# Calculated electron affinity, ionisation energy and band gap for films that contain oxygen

Listed are 7 films that contain oxygen with their electron affinity, ionisation energy and band gap, as calculated with HSE06 in VASP 6.6.1. Structural relaxation preceded these calculations and was done with r2SCAN.

| crystal | crystal structure | film | electron affinity (eV) | ionisation energy (eV) | band gap (eV) |
|---|---|---|---|---|---|
| BaSrO2(11-20) | P-6m2 | 3.6 Å | 1.03 | 2.67 | 1.6 |
| LiTaO3(11-20) | R3c | 7.8 Å | 3.50 | 8.11 | 4.6 |
| Sc2O3(100) | C2/m | 11.3 Å | 2.02 | 7.50 | 5.5 |
| CaWO4(101) | I4_1/a | 9.5 Å | 1.33 | 7.12 | 5.8 |
| ScTaO4(010) | P-1 | 10.2 Å | 1.17 | 4.57 | 3.4 |
| TiGeO4(100) | I-4m2 | 5.6 Å | 4.00 | 7.85 | 3.9 |
| Zn2AgBO4(100) | I-42m | 9.5 Å | 5.14 | 7.28 | 2.1 |

Zn2AgBO4(100) has the largest electron affinity in the table, 5.14 eV. The smallest electron affinity, 1.03 eV, belongs to BaSrO2(11-20). A larger electron affinity generally goes with a higher ionisation energy in this set. Against this tendency, Zn2AgBO4(100) has a larger electron affinity than LiTaO3(11-20) (5.14 eV against 3.50 eV) and still a lower ionisation energy (7.28 eV against 8.11 eV).